For 12 crystals of space group P2_1/m we ran r2SCAN calculations in VASP. The table shows the resulting density and volume per atom. The mean atomic mass does not come out of the calculations but follows from the chemical formula.

```
crystal   density (g/cm³)  volume per atom (Å³)  mean atomic mass (u)
TiVSi4                4.3                  13.5                  35.2
TiNbSi4               4.8                  14.6                  42.2
Ge3C                  5.4                  17.5                  57.5
Cd2SnS3               5.6                  21.7                  73.3
TiPdSi2               5.8                  15.0                  52.6
CoNiSi2               6.2                  11.7                  43.4
TiTaSi4               6.5                  14.5                  56.9
Zr3CN2                7.0                  12.4                  52.3
Pd2SiGe               8.4                  15.5                  78.4
TiIrSi2               8.7                  14.2                  74.1
ZrHfTiN3              9.0                  11.1                  59.9
CuAg                  9.8                  14.5                  85.7
```

If you compare pairs of crystals, the one with the higher density mostly also has the higher mean atomic mass. Compare Zr3CN2 with Cd2SnS3: Zr3CN2 has a higher density (7.0 g/cm³ versus 5.6 g/cm³), and still its mean atomic mass of 52.3 u is lower than the 73.3 u of Cd2SnS3. Although Cd2SnS3 has the heavier atoms, it is the less dense of the two. Its volume per atom of 21.7 Å³, against 12.4 Å³ for Zr3CN2, more than makes up for the extra mass. We see the same kind of exception with CoNiSi2 and Ge3C. With 6.2 g/cm³, CoNiSi2 has a higher density than Ge3C at 5.4 g/cm³, but CoNiSi2 has a mean atomic mass of 43.4 u, which is lower than the 57.5 u found for Ge3C. Density is mean atomic mass over volume per atom, so heavier atoms can be outweighed by a larger volume. That is what happens for Ge3C: its volume per atom is 17.5 Å³, against 11.7 Å³ for CoNiSi2, and this makes it the less dense crystal. The density ranges from 4.3 g/cm³ for TiVSi4 up to 9.8 g/cm³ for CuAg. The series TiVSi4 4.3 g/cm³, TiNbSi4 4.8 g/cm³, TiTaSi4 6.5 g/cm³ shows a steady rise in density as one element moves down its group.